Crystals of space group P6_3/mmc: mean nearest-neighbour distance and density of states near the Fermi level

Calculated values of mean nearest-neighbour distance and density of states near the Fermi level are tabulated for 9 crystals of space group P6_3/mmc. The method is LDA and the program CP2K.

| crystal | mean nearest-neighbour distance (Å) | DOS within 0.2 eV of the Fermi level (states/eV per atom) |
|---|---|---|
| MgTe2 | 2.843 | 0.182 |
| Ni2Si | 2.285 | 0.540 |
| V2GeC | 2.149 | 0.633 |
| V2AlC | 2.160 | 0.534 |
| Ni2Sn | 2.470 | 0.595 |
| ZrBi | 2.912 | 0.433 |
| Ni2Ge | 2.338 | 0.587 |
| V2SnC | 2.218 | 0.710 |
| Zr2TlC | 2.486 | 0.291 |

At 2.912 Å, the mean nearest-neighbour distance of ZrBi is the largest in the table. That of V2GeC, 2.149 Å, is the smallest. There is a general tendency for the density of states near the Fermi level to decrease as the mean nearest-neighbour distance increases. Compare Ni2Sn with V2AlC: the mean nearest-neighbour distance is 2.470 Å and 2.160 Å respectively, so Ni2Sn has the larger mean nearest-neighbour distance, yet its density of states near the Fermi level is higher (0.595 states/eV per atom against 0.534 states/eV per atom).